### Calculated refractive index, formation energy, minimum optical phonon frequency and effective electron mass of crystals that contain titanium

The table lists the refractive index, formation energy, minimum optical phonon frequency and effective electron mass of 12 crystals that contain titanium. All values were calculated with PBEsol in VASP 6.6.1.

| crystal | long-wavelength refractive index | formation energy (eV/atom) | min. optical phonon at Γ (cm⁻¹) | electron mass (mₑ) |
|---|---|---|---|---|
| ZrHfTi2O8 (P422) | 2.488 | -3.3632 | 117 | 3.0 |
| Ti3GeO8 (C2) | 1.712 | -2.7070 | -27 | 1.5 |
| BaSrTi2O6 (Cm) | 2.487 | -3.2512 | 96 | 0.8 |
| ZrTi2O6 (C2) | 1.831 | -3.0920 | 50 | 1.2 |
| HfTiO4 (Pmmn) | 2.595 | -3.3055 | -146 | 0.9 |
| SrTi2PbO6 (Fm-3m) | 2.737 | -2.8438 | -116 | 0.6 |
| Ba2ZrTiO6 (Pmm2) | 2.322 | -3.2993 | -225 | 0.7 |
| Ca2TiSnO6 (I4/m) | 2.232 | -2.7796 | -146 | 0.7 |
| SrCaTi2O6 (Amm2) | 2.439 | -3.2532 | -37 | 0.6 |
| ZrTiGe2O6 (Fm-3m) | 3.008 | -2.1127 | -259 | 0.3 |
| TiCO4 (P6_3mc) | 1.796 | -2.0581 | -74 | 2.7 |
| ZrTiO4 (Pnc2) | 2.462 | -3.3233 | 102 | 2.6 |

As a rule, the effective electron mass is larger in the crystals whose minimum optical phonon frequency is higher. The rule is not strict. BaSrTi2O6 has a higher minimum optical phonon frequency than TiCO4 (96 cm⁻¹ against -74 cm⁻¹). Yet its effective electron mass is smaller: 0.8 mₑ against 2.7 mₑ. ZrHfTi2O8 has the highest minimum optical phonon frequency in the table, 117 cm⁻¹. The lowest minimum optical phonon frequency belongs to ZrTiGe2O6, with -259 cm⁻¹. Look at the signs in the table. A negative frequency here is really an imaginary one. An imaginary frequency means that the structure is not stable in this form.